This table contains 10 crystals of the CdI2 type. Their Young's modulus and lattice parameter a were computed with PET-OMat-S+D3(BJ) in UPET.

```
crystal,Young's modulus (GPa),a (Å)
VI2,36.9,4.0488
HfS2,71.3,3.6059
BaCl2,36.7,4.7653
SiO2,162.9,2.6913
SiS2,74.5,3.2711
ZrSe2,70.8,3.7424
ZrS2,67.6,3.6405
MgBr2,32.1,3.8206
MgI2,28.2,4.1225
MgCl2,38.2,3.6198
```

- The largest lattice parameter a in the table is found for BaCl2 (4.7653 Å), the smallest for SiO2 (2.6913 Å).
- In most cases, the lattice parameter a is smaller where the Young's modulus is higher.
- One departure is seen for ZrSe2, whose Young's modulus of 70.8 GPa is higher than the 38.2 GPa of MgCl2, while its lattice parameter a of 3.7424 Å is larger than the 3.6198 Å of MgCl2.
- A steady rise of the lattice parameter a is found along the series MgCl2 3.6198 Å, MgBr2 3.8206 Å, MgI2 4.1225 Å, where only one element changes down a group.